**Elastic constant C12, minimum optical phonon frequency, elastic constant C11 and elastic constant C13 across crystals that contain zinc**

Below are 16 crystals that contain zinc with their elastic constant C12, minimum optical phonon frequency, elastic constant C11 and elastic constant C13, all computed at the SevenNet-l3i5+D3(BJ) level using SevenNet.

```
crystal	C12 (GPa)	min. optical phonon at Γ (cm⁻¹)	C11 (GPa)	C13 (GPa)
MgZn2Cd3Te6 (P3m1)	35.54	17	56	28
ZnSnSe2 (R3m)	27.04	31	58	22
Zn2Cd5HgSe8 (P3m1)	43.74	14	67	39
ZnHgSe2 (P6_3mc)	44.06	21	68	38
MgZnSe2 (P3m1)	44.87	44	73	38
MgZnSe2 (R3m)	42.12	42	78	39
Zn2PCl (P3m1)	45.14	60	83	14
Zn2PI (R3m)	41.33	54	89	15
Zn5TeSe2S2 (I-4m2)	40.28	40	102	59
ZnS (P6_3mc)	62.06	40	118	48
HfZn4SiO8 (I-4)	105.37	76	132	102
Zn4SiGeO8 (I-4)	109.63	93	151	109
ScZn3GaO6 (R3m)	163.87	56	214	88
ZnSnO3 (R3m)	154.89	114	218	128
Zn2SiSnO6 (R3)	167.77	110	377	129
HfZn2SiO6 (R3)	175.36	79	390	146
```

Looking across the table, elastic constant C11 and minimum optical phonon frequency mostly move together, a higher elastic constant C11 usually meaning a higher minimum optical phonon frequency. ZnS runs against this trend: its elastic constant C11 is higher than that of Zn2PCl (118 GPa against 83 GPa), yet its minimum optical phonon frequency, at 40 cm⁻¹, is lower than the 60 cm⁻¹ of Zn2PCl. The highest minimum optical phonon frequency in the table belongs to ZnSnO3 (114 cm⁻¹), the lowest to Zn2Cd5HgSe8 (14 cm⁻¹).